## Tellurium vacancies: calculated maximum shift of a host atom, outward shift of the neighbours, defect formation energy and maximum gap near the Fermi level

The table gives the maximum shift of a host atom, outward shift of the neighbours, defect formation energy and maximum gap near the Fermi level of 13 tellurium vacancies, all of which I computed at the PBE+D3(BJ) level using VASP 6.6.1.

| crystal | crystal structure | defect | max. shift of a host atom (Å) | mean outward shift of neighbours (Å) | defect formation energy (eV) | max. gap near the Fermi level (eV) |
|---|---|---|---|---|---|---|
| Rb2Te | antifluorite | Te vacancy, cell of 23 atoms | 0.024 | 0.024 | 3.60 | 1.3 |
| Mo2TeSe3 | Pmm2 | Te vacancy, cell of 23 atoms | 0.115 | -0.091 | 2.61 | 0.2 |
| W2TeSe3 | P3m1 | Te vacancy, cell of 23 atoms | 0.155 | -0.119 | 2.20 | 0.5 |
| BiSbTe3 | P2_1/m | Te vacancy (next to 3 Bi and 3 Sb), cell of 29 atoms | 0.511 | -0.125 | 1.89 | 0.2 |
| BiSb3Te4Se2 | R3m | Te vacancy (site 3 of 4), cell of 29 atoms | 0.150 | -0.140 | 1.73 | 0.3 |
| Bi3SbTe5S | Pm | Te vacancy (site 5 of 5), cell of 29 atoms | 0.359 | -0.149 | 1.46 | 0.2 |
| Bi5SbTe9 | Cm | Te vacancy (site 2 of 6), cell of 29 atoms | 0.448 | -0.149 | 1.96 | 0.3 |
| Bi3SbTe6 | R3m | Te vacancy (site 5 of 6), cell of 29 atoms | 0.333 | -0.153 | 1.94 | 0.3 |
| Sb2Te2Se | P1 | Te vacancy (site 1 of 4), cell of 29 atoms | 0.342 | -0.167 | 1.39 | 0.2 |
| BiSbTe2Se | Pm | Te vacancy (next to 3 Bi and 3 Sb), cell of 29 atoms | 0.463 | -0.176 | 1.63 | 0.2 |
| Bi2Te2Se | R-3m | Te vacancy, cell of 34 atoms | 0.219 | -0.182 | 1.60 | 0.4 |
| Sb2As2Te3Se3 | Cm | Te vacancy (site 2 of 3), cell of 29 atoms | 0.314 | -0.211 | 1.36 | 0.3 |
| Al2TeSe | R3m | Te vacancy, cell of 27 atoms | 0.525 | -0.438 | 1.89 | 0.8 |

In general, the defect formation energy is higher where the outward shift of the neighbours is larger, although the trend is not strict. An exception: the Te vacancy in Bi3SbTe5S has a larger outward shift of the neighbours than the Te vacancy in Al2TeSe (-0.149 Å against -0.438 Å), yet its defect formation energy of 1.46 eV is lower than the 1.89 eV of the Te vacancy in Al2TeSe. In terms of defect formation energy, the Te vacancy in Rb2Te (3.60 eV) and the Te vacancy in Sb2As2Te3Se3 (1.36 eV) mark the two ends of the set. The mean defect formation energy is 1.67 eV for the 8 crystals that contain antimony and 2.38 eV for those that do not.